### Table of crystals that contain aluminium with band gap and effective electron mass

We tabulate the band gap and effective electron mass for 6 crystals that contain aluminium. Every entry was calculated. The method is LDA (VWN), and the program is FLEUR MaX-R8.1. Before these calculations, the structures had been relaxed with LDA.

```
crystal,band gap (eV),electron mass (mₑ)
AlIn3P4 (P-43m),1.20,0.109
NbAlO4 (Cmmm),1.41,0.848
AlGa3P4 (P-43m),1.43,0.311
Sc3AlIn2N6 (C2/m),1.53,0.532
AlGa2N3 (P3m1),2.52,0.221
AlBN2 (P-4m2),2.98,0.425
```

The band gap ranges from 1.20 eV to 2.98 eV. The low end is AlIn3P4. The high end is AlBN2. The band gap and the effective electron mass seem unrelated in this set. Split the table by whether the crystals contain nitrogen. The 3 that do have a mean band gap of 2.34 eV. The rest have 1.35 eV.